**Crystals that contain silicon: Fermi velocity, volume per atom and density**

For 12 crystals that contain silicon, the Fermi velocity, volume per atom and density were calculated with LAK in VASP and are given in the table.

| crystal | structure | mean Fermi velocity (×10⁵ m/s) | volume per atom (Å³) | density (g/cm³) |
|---|---|---|---|---|
| Li3Si | Cu3Au type | 6.9 | 15.2 | 1.3 |
| BSi2N | Pmm2 | 9.0 | 10.9 | 3.1 |
| TiSi2 | fluorite | 3.6 | 17.7 | 3.2 |
| NiSi2 | fluorite | 6.7 | 13.3 | 4.8 |
| TiNbSi2 | Cmmm | 4.7 | 15.6 | 5.2 |
| Ti2SiGe | C2/m | 3.6 | 15.5 | 5.2 |
| SiSn | CsCl type | 15.4 | 21.2 | 5.8 |
| SiPb3 | P3m1 | 3.8 | 38.7 | 7.0 |
| Ni3Si | Cu3Au type | 1.7 | 10.8 | 7.8 |
| TaVSi2 | Pmmm | 6.0 | 14.5 | 8.2 |
| NiRuSiGe | P4mm | 5.0 | 12.9 | 8.4 |
| W2SiGe | Cmmm | 7.0 | 15.1 | 12.9 |

No clear link between density and Fermi velocity appears here. Of all entries, SiSn has the highest Fermi velocity, at 15.4 ×10⁵ m/s, and Ni3Si the lowest, at 1.7 ×10⁵ m/s.